### Elastic constant C33, Debye temperature and Fermi velocity of crystals that contain nickel

The table lists 11 crystals that contain nickel together with their elastic constant C33, Debye temperature and Fermi velocity, as calculated with r2SCAN in the unnamed plane-wave code. The mean atomic mass needs no calculation, since the formula fixes it.

| crystal | structure | C33 (GPa) | elastic Debye temperature (K) | mean Fermi velocity (×10⁵ m/s) | mean atomic mass (u) |
|---|---|---|---|---|---|
| TaAlNiRu | P4mm | 258.02 | 333.6 | 3.014 | 92 |
| NiCuRu | P3m1 | 380.51 | 449.7 | 3.269 | 74 |
| NiCu2Pt | I4/mmm | 249.00 | 307.3 | 3.594 | 95 |
| TaAlCoNi | P4mm | 318.03 | 437.5 | 3.927 | 81 |
| NiRu3 | P-6m2 | 544.37 | 511.6 | 4.390 | 90 |
| TaNi3 | I4/mmm | 355.56 | 420.2 | 4.502 | 89 |
| GaNiCu | P3m1 | 279.56 | 331.8 | 5.034 | 64 |
| TaAlNiIr | P4mm | 345.41 | 397.6 | 5.097 | 115 |
| AlNiCu | P3m1 | 308.78 | 430.6 | 5.190 | 50 |
| Al2NiRu | P4/mmm | 352.50 | 572.1 | 5.508 | 53 |
| NiAgSn2 | P-3m1 | 135.53 | 257.9 | 8.198 | 101 |

At the top end of the elastic constant C33 column is NiRu3 (544.37 GPa), and at the bottom end is NiAgSn2 (135.53 GPa). Where the elastic constant C33 is higher, the Debye temperature is usually higher too. The trend does not hold for NiCuRu compared with Al2NiRu. With 380.51 GPa against 352.50 GPa, NiCuRu has the higher elastic constant C33, but its Debye temperature of 449.7 K is lower than that of Al2NiRu, which is 572.1 K. The elastic constant C33 barely separates TaNi3 from Al2NiRu, at 355.56 GPa and 352.50 GPa, while the Debye temperature does, at 420.2 K and 572.1 K. The 4 crystals that contain ruthenium have a mean elastic constant C33 of 383.85 GPa, compared with 284.55 GPa for the rest.